# Antimony-doped crystals that contain germanium: substitution energy, maximum gap near the Fermi level and change in volume per atom

Consider 17 antimony-doped crystals that contain germanium. For each of them, substitution energy, maximum gap near the Fermi level and change in volume per atom were calculated with r2SCAN, using VASP, and the results are collected in the table.

```
crystal	crystal structure	defect	substitution energy (eV)	max. gap near the Fermi level (eV)	change in volume (%)
GeSiC2	P-4m2	Sb-doped, cell of 32 atoms	3.143	1.668	1.9
Si7Ge9	P3m1	Sb-doped, cell of 48 atoms	1.162	0.329	1.2
Ba2ZnGe2O7	P-42_1m	Sb-doped, cell of 24 atoms	2.546	1.595	1.7
SiGeO4	Cmmm	Sb-doped, cell of 24 atoms	3.959	2.565	6.0
Si3Ge	Pmc2_1	Sb-doped, cell of 32 atoms	1.160	0.276	1.6
SiGe2SnO8	Imm2	Sb-doped, cell of 36 atoms	2.638	1.855	3.5
CdGeO3	R-3c	Sb-doped, cell of 40 atoms	1.682	1.372	3.5
Si4Ge3Sn	Cm	Sb-doped, cell of 32 atoms	0.630	0.459	0.2
Ge4Te3Se	Cm	Sb-doped, cell of 24 atoms	0.580	0.251	-1.5
SiGe3O8	Pmmm	Sb-doped, cell of 48 atoms	3.724	2.473	3.2
Si5Ge7	P3m1	Sb-doped, cell of 36 atoms	1.002	0.210	1.9
SiGe	P3m1	Sb-doped, cell of 24 atoms	1.162	0.685	2.0
Si9Ge	I-4	Sb-doped, cell of 30 atoms	1.111	0.718	1.7
Zn4GeSnO8	F-43m	Sb-doped, cell of 28 atoms	3.002	0.784	6.7
Si3Ge2	Cm	Sb-doped, cell of 30 atoms	1.144	0.664	1.8
Be2SiGeP4	I-4	Sb-doped, cell of 32 atoms	1.489	0.843	2.6
SiGe3Sn2N8	Pm	Sb-doped, cell of 28 atoms	2.003	0.535	-0.9
```

Reading down the column, Sb-doped Zn4GeSnO8 has the largest change in volume per atom, 6.7 %, and Sb-doped Ge4Te3Se the smallest, -1.5 %. Next, set change in volume per atom against maximum gap near the Fermi level. On the whole, the crystals with a larger change in volume per atom are those with a larger maximum gap near the Fermi level. Sb-doped Si5Ge7 runs against this trend. Its change in volume per atom is larger than that of Sb-doped SiGe3Sn2N8 (1.9 % against -0.9 %), yet its maximum gap near the Fermi level is smaller (0.210 eV against 0.535 eV). If only the 6 crystals that contain oxygen are taken, the mean change in volume per atom is 4.1 %. Without them it is 1.1 %.

We treat the defects as neutral and take their energies for exchange of atoms with the pure elements.